**Computed density, mean nearest-neighbour distance and density of states near the Fermi level in crystals of two elements**

Here you find 9 crystals of two elements with their density, mean nearest-neighbour distance and density of states near the Fermi level, all calculated with HISS using the unnamed code.

```
crystal   structure  density (g/cm³)  mean nearest-neighbour distance (Å)  DOS within 0.2 eV of the Fermi level (states/eV per atom)
Cr3Rh         Pm-3n            9.029                                 2.35                                                       0.73
Re3Si         Pm-3n           17.578                                 2.47                                                       0.69
Ti3Ga    Cu3Au type            5.518                                 2.83                                                       0.65
MoAs       P6_3/mmc            9.101                                 2.52                                                       0.29
MoP        P6_3/mmc            7.559                                 2.42                                                       0.29
HgS       rock salt            9.356                                 2.74                                                       0.29
HfS       NiAs type           10.445                                 2.60                                                       0.27
MoN        P6_3/mmc            9.441                                 2.13                                                       0.25
MoSi2        I4/mmm            6.449                                 2.56                                                       0.04
```

The highest density of states near the Fermi level in the table belongs to Cr3Rh (0.73 states/eV per atom), the lowest to MoSi2 (0.04 states/eV per atom). Sorting the table by mean nearest-neighbour distance does not bring the density of states near the Fermi level values into any recognizable order.